This exercise uses calculated data for 11 point defects in crystals that contain silicon. The table gives defect formation energy and gap between filled and empty levels, obtained with r2SCAN in VASP.

| crystal | crystal structure | defect | defect formation energy (eV) | gap between filled and empty levels (eV) |
|---|---|---|---|---|
| Si5Ge2C | I-4 | Li interstitial, cell of 33 atoms | 0.574 | 0.00 |
| SiGe2 | C2/m | Ge vacancy (site 2 of 4), cell of 23 atoms | 2.846 | 0.00 |
| Mg2TiSiO6 | R3 | Mg vacancy (site 2 of 2), cell of 39 atoms | 9.398 | 0.00 |
| HfSiC2 | P3m1 | Si-on-Hf antisite (site 2 of 3), cell of 36 atoms | 0.703 | 1.16 |
| SiC | P3m1 | Si vacancy (site 1 of 5), cell of 39 atoms | 6.549 | 0.45 |
| Si2GeN4 | P1 | N vacancy (site 9 of 16), cell of 27 atoms | 4.664 | 0.00 |
| Si14GeSn | P-42m | Ge-on-Si antisite (site 3 of 5), cell of 32 atoms | -0.006 | 0.51 |
| SiGeO4 | C2 | O vacancy (site 3 of 5), cell of 35 atoms | 4.062 | 4.68 |
| Si7SnC8 | Pm | Si vacancy (site 1 of 7), cell of 31 atoms | 7.413 | 0.22 |
| Si5Sn3 | Cmm2 | Si vacancy (site 3 of 3), cell of 31 atoms | 1.790 | 0.00 |
| In2CdSiAs4 | I-42m | In-on-Si antisite, cell of 32 atoms | 0.485 | 0.00 |

The defect formation energy ranges from -0.006 eV for the Ge-on-Si antisite in Si14GeSn to 9.398 eV for the Mg vacancy in Mg2TiSiO6. So the Mg vacancy in Mg2TiSiO6 has the highest value, and the Ge-on-Si antisite in Si14GeSn has the lowest. Sorting by the defect formation energy does not put the gap between filled and empty levels in any clear order. The two quantities appear unrelated here.

The defects are neutral. Their energies are for atoms exchanged with the pure elements.